**Calculated distance to the site's neighbours and maximum gap near the Fermi level for point defects in crystals that contain cadmium**

This table covers 20 point defects in crystals that contain cadmium and gives distance to the site's neighbours and maximum gap near the Fermi level for each. The values come from r2SCAN calculations run in the unnamed plane-wave code.

| crystal | crystal structure | defect | mean distance to neighbours (Å) | max. gap near the Fermi level (eV) |
|---|---|---|---|---|
| CdCu2SnSe4 | I-42m | Bi-doped, cell of 32 atoms | 2.76 | 0.31 |
| CdHg4Te5 | I-4m2 | Bi-doped, cell of 30 atoms | 3.05 | 0.41 |
| CdAg2SiS4 | Pmn2_1 | As-doped, cell of 32 atoms | 2.31 | 0.59 |
| Cd3TeSe2 | Cmc2_1 | Sb-doped, cell of 36 atoms | 2.77 | 0.65 |
| CdSnO3 | Pnma | 8.33% Se | 2.51 | 0.69 |
| ZnCdSeS | R3m | Al-doped, cell of 32 atoms | 2.34 | 0.92 |
| Zn3Cd2Se4S | R3m | In-doped, cell of 40 atoms | 2.61 | 1.05 |
| SrCd2AsP | P4mm | 12.5% Ag | 2.87 | 1.05 |
| ZnCd3SeS3 | Ima2 | Au-doped, cell of 32 atoms | 2.51 | 1.06 |
| Cd3Se2S | Cm | 25% Br | 2.88 | 1.11 |
| MgZn3Cd2O6 | C2 | 25% Sb | 2.13 | 1.18 |
| CdS | P6_3mc | 4.17% B | 1.99 | 1.22 |
| Cd3SeS2 | Imm2 | Te-doped, cell of 30 atoms | 2.79 | 1.26 |
| MnCd3Te4 | Pmm2 | I-doped, cell of 32 atoms | 3.05 | 1.34 |
| CdCu2SiS4 | Pmn2_1 | Se-doped, cell of 32 atoms | 2.45 | 1.38 |
| Zn4CdTe4Se | Imm2 | Ag-doped, cell of 50 atoms | 2.70 | 1.55 |
| Zn2Cd3S5 | Cm | In-doped, cell of 30 atoms | 2.57 | 1.64 |
| BeCd3S4 | P-43m | P-doped, cell of 32 atoms | 2.17 | 1.79 |
| MgZn2Cd2S5 | R3m | Te-doped, cell of 40 atoms | 2.64 | 1.96 |
| CdBr2 | – | Ga-doped, sheet, cell of 36 atoms | 2.77 | 2.02 |

No clear link between distance to the site's neighbours and maximum gap near the Fermi level appears here. Averaged over the 4 crystals that contain tellurium, the distance to the site's neighbours is 2.89 Å. Over all other crystals it is 2.52 Å. Te-doped Cd3SeS2 and Ga-doped CdBr2 match in distance to the site's neighbours (2.79 Å, 2.77 Å) but not in maximum gap near the Fermi level (1.26 eV, 2.02 eV).